Worked example: effective electron mass, band gap and effective hole mass of crystals of three elements

The effective electron mass, band gap and effective hole mass of 11 crystals of three elements appear in the table that follows. They come from calculations with r2SCAN+rVV10, carried out in VASP. Before these calculations were made, each structure was relaxed using r2SCAN+D3(BJ). Unlike the other columns, the mean atomic mass needs no calculation beyond the formula itself.

| crystal | structure | electron mass (mₑ) | band gap (eV) | mean atomic mass (u) | hole mass (mₑ) |
|---|---|---|---|---|---|
| CrGeTe3 | R-3 | 0.36 | 0.53 | 101 | 0.41 |
| In2TeSe | Cm | 0.11 | 0.67 | 109 | 0.19 |
| WMo3S8 | Cm | 0.73 | 1.00 | 61 | 0.70 |
| SrCaBr4 | P4/nmm | 0.37 | 3.58 | 75 | 1.40 |
| MgZnI4 | P2/m | 0.52 | 2.41 | 100 | 0.70 |
| SbSBr | Pnma | 0.41 | 1.94 | 78 | 0.74 |
| Be2BrCl3 | Cm | 0.60 | 6.58 | 34 | 3.49 |
| Si3GeS8 | I-42m | 0.58 | 1.60 | 34 | 0.91 |
| Be2Br3Cl | Cm | 0.55 | 6.06 | 49 | 3.20 |
| MgSn5O6 | P4mm | 0.37 | 0.53 | 59 | 1.23 |
| HfPtSe4 | P2/m | 0.33 | 0.35 | 115 | 0.37 |

As a general tendency, where the effective electron mass is larger, the mean atomic mass is lower. Compare MgZnI4 with MgSn5O6: MgZnI4 has the larger effective electron mass, 0.52 mₑ as against 0.37 mₑ, and yet its mean atomic mass (100 u) is higher than that of MgSn5O6 (59 u). Taking the 3 crystals that contain sulfur on their own, we find a mean effective electron mass of 0.57 mₑ. For the remainder the mean is 0.40 mₑ.